The following 7 crystals of space group P3m1 that contain antimony are listed with their band gaps, as calculated with PBEsol0 in the program PySCF 2.15.1. All structures used here had previously been relaxed with PBE. Unlike the other columns, the mean atomic mass is not calculated but taken from the formula of each crystal.

```json
[
  {"crystal": "Al3SbAs2", "band gap (eV)": 1.9, "mean atomic mass (u)": 58.76},
  {"crystal": "Al3SbAsP", "band gap (eV)": 1.7, "mean atomic mass (u)": 51.43},
  {"crystal": "Al2GaSb3", "band gap (eV)": 1.5, "mean atomic mass (u)": 81.49},
  {"crystal": "Al2SbP", "band gap (eV)": 1.3, "mean atomic mass (u)": 51.67},
  {"crystal": "Al3BiSbP", "band gap (eV)": 0.8, "mean atomic mass (u)": 73.78},
  {"crystal": "In2SbAs", "band gap (eV)": 0.6, "mean atomic mass (u)": 106.58},
  {"crystal": "GaInSb2", "band gap (eV)": 0.0, "mean atomic mass (u)": 107.02}
]
```

The largest band gap in the table belongs to Al3SbAs2 (1.9 eV), the smallest to GaInSb2 (0.0 eV). As a rule, a higher mean atomic mass goes with a smaller band gap, though the pattern is not strict. Al3SbAs2 and Al3SbAsP go against this tendency. The mean atomic mass of Al3SbAs2 is higher (58.76 u against 51.43 u), while its band gap is larger: 1.9 eV against 1.7 eV.